Table of point defects in crystals that contain sulfur with outward shift of the neighbours and maximum shift of a host atom

What follows is a table of 9 point defects in crystals that contain sulfur. The outward shift of the neighbours and maximum shift of a host atom in it were calculated at the Stillinger-Weber level with LAMMPS.

```
crystal      crystal structure                                                                         defect  mean outward shift of neighbours (Å)  max. shift of a host atom (Å)
Cd6Se5S                   P3m1                                     Cd vacancy (site 2 of 6), cell of 35 atoms                                 −0.51                           0.53
ZnS                     P6_3mc                                     Zn vacancy (site 3 of 4), cell of 47 atoms                                 −0.32                           0.34
Zn3SeS2                     Cm  S-on-Se antisite, +1.2% biaxial strain in the (11-20) plane, cell of 24 atoms                                 −0.07                           0.08
Cd8TeSe3S4                  Pm                               S-on-Se antisite (site 3 of 3), cell of 32 atoms                                 −0.05                           0.06
CdS                zinc blende                                                    S vacancy, cell of 31 atoms                                  0.00                           0.00
Zn6SeS5                     Cm                               Se-on-S antisite (site 2 of 5), cell of 24 atoms                                  0.07                           0.08
Zn3TeSeS                  P3m1                            Zn vacancy (next to 1 S and 3 Se), cell of 35 atoms                                  0.07                           0.11
Zn2HgS3                 P6_3mc                              Hg-on-S antisite (next to 4 Zn), cell of 36 atoms                                  0.11                           0.11
Zn3Cd3Te4S2               P3m1                              Te-on-S antisite (next to 4 Cd), cell of 36 atoms                                  0.18                           0.20
```

- The outward shift of the neighbours ranges from −0.51 Å for the Cd vacancy in Cd6Se5S up to 0.18 Å for the Te-on-S antisite in Zn3Cd3Te4S2.
- In this table I can't see any clear relation between outward shift of the neighbours and maximum shift of a host atom.
- Averaged over the 6 crystals that contain zinc, the outward shift of the neighbours comes to 0.01 Å, compared with −0.19 Å for the remaining ones.